For 15 crystals that contain niobium, the mean nearest-neighbour distance and density were calculated with PBE using Quantum ESPRESSO, and the results are collected in the table below. Note the mean atomic mass column: it comes straight from the formula rather than from the calculations.

```
crystal    structure  mean nearest-neighbour distance (Å)  mean atomic mass (u)  density (g/cm³)
NaLiNbO2        P3m1                                2.123                  31.0              4.0
Ti3NbN4        Pm-3m                                2.149                  36.6              6.1
AgNbO3           R3c                                2.005                  49.8              6.6
ScNbNi2           Pm                                2.619                  63.8              6.9
NbCr2       P6_3/mmc                                2.568                  65.6              7.8
Nb2CN           C2/m                                2.187                  53.0              7.9
Nb4CN3          C2/m                                2.209                  53.2              8.2
Nb5Ge3        I4/mcm                                2.642                  85.3              8.4
NbCu         WC type                                2.762                  78.2              8.4
NbMoN2         P-6m2                                2.201                  54.2              8.5
Zr2Nb2WC5       R-3m                                2.255                  61.2              8.7
Nb4WC5          R-3m                                2.219                  61.6              9.2
NbMo2      CdI2 type                                2.764                  94.9              9.6
Hf3NbC4        Pm-3m                                2.303                  84.6             11.5
Ta2NbN3        P-62m                                2.231                  82.8             12.6
```

The mean nearest-neighbour distance ranges from 2.005 Å for AgNbO3 to 2.764 Å for NbMo2. As the mean atomic mass becomes higher, the mean nearest-neighbour distance mostly becomes larger too, with some exceptions. The trend does not hold everywhere. Compare Ta2NbN3 and ScNbNi2, with a mean atomic mass of 82.8 u and 63.8 u respectively. Although Ta2NbN3 has the higher mean atomic mass, its mean nearest-neighbour distance of 2.231 Å is smaller than the 2.619 Å found for ScNbNi2. Hf3NbC4 and NbCu also go against the trend. The mean atomic mass of Hf3NbC4 is higher than that of NbCu (84.6 u and 78.2 u respectively), but the mean nearest-neighbour distance of Hf3NbC4, at 2.303 Å, is smaller than the 2.762 Å found for NbCu.